Calculated band gaps of crystals with the wurtzite structure

The table lists the band gaps of 13 crystals with the wurtzite structure, calculated with HSE06 in PySCF. Before these calculations, each structure was relaxed with PBE. Mean atomic mass: from the formula, not computed.

```
crystal  mean atomic mass (u)  band gap (eV)
LiCl                     21.2          7.126
BN                       12.4          6.726
SiC                      20.0          3.321
GaN                      41.9          2.763
BP                       20.9          1.931
CdS                      72.2          1.882
AlSb                     74.4          1.480
GaAs                     72.3          0.759
SiSn                     73.4          0.701
InN                      64.4          0.385
InSb                    118.3          0.000
HgTe                    164.1          0.000
InAs                     94.9          0.000
```

The 3 crystals that contain indium have a mean band gap of 0.128 eV, the others one of 2.669 eV. In most cases, the mean atomic mass is lower where the band gap is larger. Compare AlSb and InN: band gap 1.480 eV against 0.385 eV, mean atomic mass 74.4 u against 64.4 u. Despite the larger band gap, AlSb has the higher mean atomic mass.